Calculated effective electron mass, minimum direct gap and volume per atom of crystals that contain strontium

Below are 6 crystals that contain strontium. Their effective electron mass, minimum direct gap and volume per atom come from optB88-vdW calculations run in SIESTA 5.4.2.

```json
[
  {"crystal": "SrO2", "structure": "I4/mmm", "electron mass (mₑ)": 1.039, "minimum direct gap (eV)": 3.0, "volume per atom (Å³)": 14.286},
  {"crystal": "SrPbF4", "structure": "R-3m", "electron mass (mₑ)": 0.595, "minimum direct gap (eV)": 5.0, "volume per atom (Å³)": 16.758},
  {"crystal": "SrLiZrNbO6", "structure": "F-43m", "electron mass (mₑ)": 0.486, "minimum direct gap (eV)": 2.3, "volume per atom (Å³)": 13.478},
  {"crystal": "Sr2HfPbO6", "structure": "C2/m", "electron mass (mₑ)": 0.373, "minimum direct gap (eV)": 1.6, "volume per atom (Å³)": 14.665},
  {"crystal": "Sr2NF", "structure": "R-3m", "electron mass (mₑ)": 0.330, "minimum direct gap (eV)": 1.6, "volume per atom (Å³)": 18.899},
  {"crystal": "NaSrSb", "structure": "half-Heusler", "electron mass (mₑ)": 0.178, "minimum direct gap (eV)": 1.7, "volume per atom (Å³)": 36.544}
]
```

As a tendency, the crystals with the larger effective electron masses are also those with the larger minimum direct gaps, with some exceptions. One case against the tendency: Sr2HfPbO6 has an effective electron mass of 0.373 mₑ and NaSrSb one of 0.178 mₑ, but the minimum direct gap of Sr2HfPbO6 (1.6 eV) is smaller than that of NaSrSb (1.7 eV).